Using VASP at the rSCAN level, the band gaps were worked out for 16 crystals that contain aluminium, as the table shows. The structures used here had first been relaxed with PBE. The mean atomic mass in the table was not a result of the calculations. It followed directly from the chemical formula.

```
crystal            mean atomic mass (u)  band gap (eV)
AlGaPN (P3m1)                        35           0.00
AlBAs2 (Cm)                          47           0.00
Al10NiMo (P312)                      35           0.00
AlNi2Cu3 (Pm)                        56           0.00
AlGaIn2Sb4 (R3m)                    102           0.00
AlCuO2 (I-42d)                       31           0.00
MnAlAu2 (Heusler)                   119           0.00
InAlSb2 (R3m)                        96           0.60
ScAlN2 (P-3m1)                       25           0.66
Cr4AlCuS8 (F-43m)                    40           0.79
Sr2AlSbO6 (Fm-3m)                    42           2.45
SrHfAl2O6 (P-3m1)                    42           3.15
AlBN2 (R3m)                          16           3.73
AlGaO3 (C2/m)                        29           3.80
Al3GaB2N6 (P3m1)                     21           4.04
KAlH4 (I-4m2)                        12           4.12
```

Where the mean atomic mass was higher, the band gap was usually smaller. Not every pair followed this tendency. Sr2AlSbO6 had the higher mean atomic mass (42 u against 31 u for AlCuO2), yet its band gap was larger: 2.45 eV against 0.00 eV. The expected order also failed to hold for InAlSb2 and AlGaPN. It was InAlSb2 that had the higher mean atomic mass, 96 u against 35 u, but the band gap of InAlSb2 was larger, 0.60 eV against 0.00 eV for AlGaPN.